**Crystals of four elements: volume per atom, extinction coefficient at 589 nm, formation energy and band gap**

For 13 crystals of four elements, we calculated the volume per atom, extinction coefficient at 589 nm, formation energy and band gap. The calculations used r2SCAN and were carried out in VASP.

| crystal | structure | volume per atom (Å³) | extinction coefficient at 589 nm | formation energy (eV/atom) | band gap (eV) |
|---|---|---|---|---|---|
| CdHgSn2Se2 | Pmma | 26.929 | 2.93 | -0.2349 | 0.0 |
| Zr2TiTaN2 | Amm2 | 14.476 | 2.74 | -1.3034 | 0.0 |
| CaMg2BiN | P4/mmm | 19.158 | 0.89 | -0.8191 | 0.0 |
| In4Cu4SeS7 | Imm2 | 21.608 | 0.66 | -0.6328 | 0.3 |
| Cu2ZnSnS4 | Ama2 | 19.984 | 0.62 | -0.4914 | 0.0 |
| BaSrSb2O6 | Cm | 14.791 | 0.52 | -2.2541 | 1.1 |
| Zn3Hg2TeS4 | R3m | 23.628 | 0.41 | -0.5592 | 0.0 |
| Ba3AsPS8 | P3m1 | 26.466 | 0.01 | -1.4071 | 1.7 |
| CuBSeS | P-4 | 15.438 | 0.00 | -0.3123 | 1.8 |
| ZnCdC2N4 | R-3m | 11.938 | 0.00 | -0.0840 | 2.7 |
| LaAl2BiO6 | P-3m1 | 13.176 | 0.00 | -2.7404 | 2.6 |
| Li2AlGaSe4 | I-4 | 23.212 | 0.00 | -1.1722 | 3.2 |
| Ba2TaBiO6 | R-3 | 15.811 | 0.00 | -2.8085 | 2.9 |

There is a clear tendency here. The extinction coefficient at 589 nm is usually lower when the band gap is larger. Compare In4Cu4SeS7 with Zn3Hg2TeS4. The band gap is 0.3 eV for In4Cu4SeS7 and 0.0 eV for Zn3Hg2TeS4. The extinction coefficient at 589 nm is 0.66 for In4Cu4SeS7 and 0.41 for Zn3Hg2TeS4. So In4Cu4SeS7 has the larger band gap but the higher extinction coefficient at 589 nm.